# Computed minimum direct gap, surface energy and electron affinity of selected films that contain lead

This brief collects calculated values of minimum direct gap, surface energy and electron affinity for 11 films that contain lead. All calculations were done with PBEsol in CP2K 2026.2.

| crystal | crystal structure | film | minimum direct gap (eV) | surface energy (J/m²) | electron affinity (eV) |
|---|---|---|---|---|---|
| Ba2PbO4(001) | I4/mmm | 13.3 Å | 1.6 | 0.6 | 2.517 |
| BaSn2PbS4(010) | C2/m | 6.3 Å | 0.6 | 0.6 | 3.268 |
| CsPbI3(010) | Pnma | 7.1 Å | 2.5 | 0.2 | 3.323 |
| SnPbSeS(11-20) | R3m | 4.3 Å | 1.5 | 0.3 | 3.335 |
| PbS(001) | rock salt | 9.0 Å | 0.9 | 0.3 | 3.558 |
| PbTe(001) | rock salt | 9.8 Å | 0.6 | 0.3 | 3.626 |
| Pb2TeSe(11-20) | R-3m | 8.9 Å | 0.8 | 0.4 | 3.725 |
| Si3PbC4(11-20) | P3m1 | 8.1 Å | 0.3 | 1.0 | 4.010 |
| CdPbSe2(10-10) | P6_3mc | 7.3 Å | 1.3 | 0.2 | 4.023 |
| Pb5TeSe2S2(100) | I4mm | 6.5 Å | 0.7 | 0.5 | 4.088 |
| Pb4TeSe2S(100) | C2/m | 7.1 Å | 0.4 | 0.7 | 4.919 |

The minimum direct gap ranges from 0.3 eV for Si3PbC4(11-20) to 2.5 eV for CsPbI3(010). Crystals with a larger minimum direct gap tend to have a lower surface energy. One exception is Ba2PbO4(001). Its minimum direct gap of 1.6 eV is larger than the 0.6 eV of PbTe(001), but its surface energy, 0.6 J/m², is higher than that of PbTe(001), 0.3 J/m². On average, the minimum direct gap is 0.6 eV for the 4 crystals that contain tellurium, and 1.2 eV for the rest.